The table lists the longitudinal speed of sound, estimated Vickers hardness and Debye temperature of 9 crystals that contain antimony, calculated with PET-OMat-S in UPET 0.3.1. The formula alone fixes the mean atomic mass, so it is not a result of the calculations.

\begin{tabular}{lrrrrr}
\hline
crystal & structure & longitudinal speed of sound (km/s) & mean atomic mass (u) & estimated Vickers hardness (GPa) & elastic Debye temperature (K) \\
\hline
B2SbP & P-4m2 & 7.2 & 44 & 15.21 & 606 \\
GaBSbAs & R3m & 5.0 & 69 & 7.26 & 354 \\
Al2GaInSb4 & P-4m2 & 4.0 & 91 & 3.66 & 236 \\
Ga6Sb3As2P & P3m1 & 4.3 & 80 & 4.76 & 277 \\
Al2GaSbAs2 & P3m1 & 4.8 & 66 & 4.95 & 311 \\
Ga4InSb4P & R3m & 3.9 & 91 & 3.79 & 237 \\
Al6Sb3As2P & Cm & 5.2 & 59 & 4.83 & 326 \\
Ga3InBSb5 & R3m & 3.8 & 94 & 3.73 & 230 \\
Ga4SbP3 & P6\_3mc & 5.2 & 62 & 6.22 & 353 \\
\hline
\end{tabular}

Longitudinal speed of sound and mean atomic mass tend to move in opposite directions, a higher longitudinal speed of sound mostly paired with a lower mean atomic mass. Against this tendency, GaBSbAs has a higher longitudinal speed of sound than Al2GaSbAs2 (5.0 km/s against 4.8 km/s) and yet a higher mean atomic mass (69 u against 66 u). Averaged over the 3 crystals that contain indium, the longitudinal speed of sound is 3.9 km/s, against 5.3 km/s for the others.